For this part of the report, 7 crystals with the spinel structure were calculated with MACE-MPA-0+D3(BJ) in MACE, and their density, formation energy and volume per atom are given in the table. No calculation was needed for the mean atomic mass, as it was obtained from the formula of each crystal.

| crystal | mean atomic mass (u) | density (g/cm³) | formation energy (eV/atom) | volume per atom (Å³) |
|---|---|---|---|---|
| Al2CdTe4 | 96.7 | 5.6 | −0.352 | 28.751 |
| Al2CdSe4 | 68.9 | 5.1 | −0.796 | 22.488 |
| Al2CdS4 | 42.1 | 3.6 | −1.076 | 19.197 |
| Lu2MgS4 | 71.8 | 5.2 | −2.023 | 22.915 |
| MgIn2O4 | 45.4 | 5.9 | −2.100 | 12.889 |
| MgGa2O4 | 32.5 | 5.1 | −2.370 | 10.537 |
| CdAl2O4 | 32.9 | 5.2 | −2.644 | 10.573 |

The largest volume per atom in the table was found for Al2CdTe4, at 28.751 Å³, while the smallest volume per atom was that of MgGa2O4, at 10.537 Å³. When the crystals were compared, those with a higher mean atomic mass mostly also had a larger volume per atom. An exception to this was MgIn2O4: its mean atomic mass (45.4 u) was higher than that of Al2CdS4 (42.1 u), but its volume per atom (12.889 Å³) was smaller than that of Al2CdS4 (19.197 Å³). Going down the group in the series Al2CdS4 19.197 Å³, Al2CdSe4 22.488 Å³, Al2CdTe4 28.751 Å³, the volume per atom rose each time. The mean volume per atom was 11.333 Å³ for the 3 crystals that contain oxygen and 23.338 Å³ for the remaining ones.